### Defect formation energy, maximum shift of a host atom and outward shift of the neighbours for a set of point defects in crystals that contain hydrogen

Calculations with MACE-MPA-0 in MACE were performed for 10 point defects in crystals that contain hydrogen, and the resulting defect formation energy, maximum shift of a host atom and outward shift of the neighbours are collected in the table below.

| crystal | crystal structure | defect | defect formation energy (eV) | max. shift of a host atom (Å) | mean outward shift of neighbours (Å) |
|---|---|---|---|---|---|
| MgZnH4O4 | – | O vacancy (2-fold site), sheet, cell of 19 atoms | 4.08 | 1.12 | -1.079 |
| ZrTiH2 | Pmmm | Zr vacancy, cell of 31 atoms | 2.07 | 0.30 | -0.154 |
| CsKH2F4 | I422 | K-on-Cs antisite, −1.5% biaxial strain in the (001) plane, cell of 32 atoms | -0.35 | 0.18 | -0.150 |
| LaCeH4 | R-3m | Ce-on-La antisite, cell of 24 atoms | 0.37 | 0.04 | -0.040 |
| La2H5 | I4_1/amd | H vacancy (14-fold site), cell of 27 atoms | -0.36 | 0.09 | -0.034 |
| SrMg2FeH8 | P-3m1 | H vacancy (next to 1 Fe), cell of 35 atoms | 1.00 | 0.09 | 0.040 |
| LiH3C3N3ClO3 | R3m | O vacancy, cell of 27 atoms | 4.53 | 0.47 | 0.068 |
| AlFe3H | Pm-3m | Al-on-Fe antisite, cell of 40 atoms | 0.26 | 0.14 | 0.143 |
| NaH | rock salt | Na vacancy, cell of 31 atoms | 0.75 | 0.16 | 0.157 |
| MgH2SeO5 | C2/c | Se-on-Mg antisite, cell of 36 atoms | 7.63 | 0.51 | 0.179 |

The defect formation energy and the outward shift of the neighbours do not appear to be related in any clear way here.

Only neutral defects were considered, and the pure elements were taken as the source and sink of the exchanged atoms.